## Crystals of three elements: density and volume per atom

This table gives calculated values of the density and volume per atom for 10 crystals of three elements, obtained with PBEsol in Quantum ESPRESSO. The mean atomic mass is not a calculated result. It follows directly from the chemical formula.

\begin{tabular}{lrrrr}
\hline
crystal & structure & density (g/cm³) & volume per atom (Å³) & mean atomic mass (u) \\
\hline
Ta6WC7 & C2/m & 14.824 & 10.8 & 96.7 \\
V3NiSi4 & R3 & 5.382 & 12.5 & 40.5 \\
AlNi2W & Heusler & 10.901 & 12.5 & 82.1 \\
Ti2Ag5F13 & C2/m & 5.459 & 13.4 & 44.1 \\
Cu3AsS4 & Pmn2\_1 & 4.622 & 17.7 & 49.2 \\
Ta2AsP & Imm2 & 11.955 & 16.2 & 116.9 \\
Zn4CoO5 & P3m1 & 5.804 & 11.5 & 40.0 \\
Ca2BrCl3 & P-6m2 & 2.158 & 34.2 & 44.4 \\
SiPbO3 & cubic perovskite & 9.251 & 10.2 & 56.7 \\
Si4GeC & P-1 & 3.270 & 16.7 & 32.8 \\
\hline
\end{tabular}

Sorted by volume per atom, the crystals fall roughly into the reverse order by density. A larger volume per atom usually comes with a lower density. Ta2AsP and Zn4CoO5 run against this tendency. Although the volume per atom of Ta2AsP is larger, 16.2 Å³ as against 11.5 Å³, its density (11.955 g/cm³) is higher than that of Zn4CoO5 (5.804 g/cm³). Density is mean atomic mass divided by volume per atom. For Ta2AsP the volume per atom is larger than for Zn4CoO5, but the mean atomic mass is larger still: 116.9 u against 40.0 u. Therefore Ta2AsP is denser.